Calculated distance to the site's neighbours and change in volume per atom, point defects in crystals that contain cobalt

Calculated values of distance to the site's neighbours and change in volume per atom for 8 point defects in crystals that contain cobalt are given below. All runs used PET-OMat-S in UPET 0.3.1.

| crystal | crystal structure | defect | mean distance to neighbours (Å) | change in volume (%) |
|---|---|---|---|---|
| GdCo5 | P6/mmm | Y-doped, cell of 36 atoms | 3.0493 | −0.22 |
| FeCo6Pt7 | P4/mmm | 14.3% Pb | 2.8565 | 4.88 |
| Sc5Co4Ni | P4/mmm | Zn-doped, cell of 40 atoms | 2.7785 | 1.16 |
| AlCoCu2 | P4mm | Au-doped, cell of 32 atoms | 2.7253 | 1.86 |
| CoNiSi2 | Pmmm | Ir-doped, −3.6% biaxial strain in the (100) plane, cell of 32 atoms | 2.6307 | 2.40 |
| Al2CoRh | P4/mmm | 25% Zn | 2.6093 | 3.23 |
| MnCoP | Pnma | 12.5% B | 2.2643 | −2.29 |
| CoB | Pnma | Mn-doped, cell of 32 atoms | 2.1230 | 0.39 |

The change in volume per atom and the distance to the site's neighbours did not follow each other in any clear way here. Y-doped GdCo5 came out with the largest distance to the site's neighbours (3.0493 Å), while Mn-doped CoB had the smallest distance to the site's neighbours (2.1230 Å).